Elastic constant C44 and maximum zone-centre phonon frequency without LO shift of crystals that contain germanium

This table gives calculated values of the elastic constant C44 and maximum zone-centre phonon frequency without LO shift for 9 crystals that contain germanium. All calculations were carried out with SevenNet-l3i5 in SevenNet 0.13.0.

```
crystal,C44 (GPa),"max. phonon at Γ, no LO shift (cm⁻¹)"
GeSnS2 (P4/mmm),16,132.51
CoPdGe (P-62m),52,266.42
Pd4Si3Ge (R3),8,269.60
Pd8SiGe3 (P-6m2),27,277.20
NdFeCoGe2 (I-4m2),57,282.66
Hf3Co3Si2Ge (P-6),78,361.04
Ni2Pd2SiGe (P-6),55,368.91
WSiGe (I4mm),109,411.11
MgIn2GeO6 (R3),66,625.46
```

At the top of the range for elastic constant C44 is WSiGe, with 109 GPa. At the bottom is Pd4Si3Ge, with 8 GPa. The elastic constant C44 and the maximum zone-centre phonon frequency without LO shift broadly move together. A crystal with a higher elastic constant C44 will usually have a higher maximum zone-centre phonon frequency without LO shift, though not always. Compare GeSnS2 with Pd4Si3Ge: GeSnS2 has the higher elastic constant C44 (16 GPa against 8 GPa) but the lower maximum zone-centre phonon frequency without LO shift (132.51 cm⁻¹ against 269.60 cm⁻¹). For the 4 crystals that contain palladium, the mean elastic constant C44 comes to 36 GPa. For all other crystals it is 65 GPa.